### Minimum direct gaps across crystals of two elements

We calculate the minimum direct gaps of 17 crystals of two elements with mBJ, using VASP, and collect the results below. The crystal structures come from an earlier relaxation with r2SCAN. The mean atomic mass column reflects the formula of each crystal, not a computed value.

| crystal | structure | minimum direct gap (eV) | mean atomic mass (u) |
|---|---|---|---|
| RuP2 | Pnnm | 1.19 | 54.3 |
| GeO2 | P3_121 | 5.90 | 34.9 |
| Y2O3 | P-3m1 | 6.12 | 45.2 |
| HfS2 | Fd-3m | 1.55 | 80.9 |
| GeO2 | rutile | 3.73 | 34.9 |
| Cu3N | ReO3 type | 0.97 | 51.2 |
| Ta2O5 | Cmmm | 4.10 | 63.1 |
| SiGe | zinc blende | 2.55 | 50.4 |
| MgSe | rock salt | 3.72 | 51.6 |
| Ga2O3 | Pbcn | 4.65 | 37.5 |
| SiO2 | fluorite | 3.96 | 20.0 |
| GeTe | R3m | 0.87 | 100.1 |
| MgSe | zinc blende | 4.02 | 51.6 |
| ZnTe | zinc blende | 2.46 | 96.5 |
| Ge3N4 | Fd-3m | 3.52 | 39.1 |
| CO2 | P6_222 | 8.11 | 14.7 |
| GaSb | zinc blende | 0.81 | 95.7 |

A larger minimum direct gap usually goes with a lower mean atomic mass in this set. The trend fails for Y2O3 against SiO2: Y2O3 leads in minimum direct gap (6.12 eV against 3.96 eV), but its mean atomic mass is higher (45.2 u against 20.0 u). CO2 tops the table in minimum direct gap with 8.11 eV. GaSb sits at the bottom with 0.81 eV.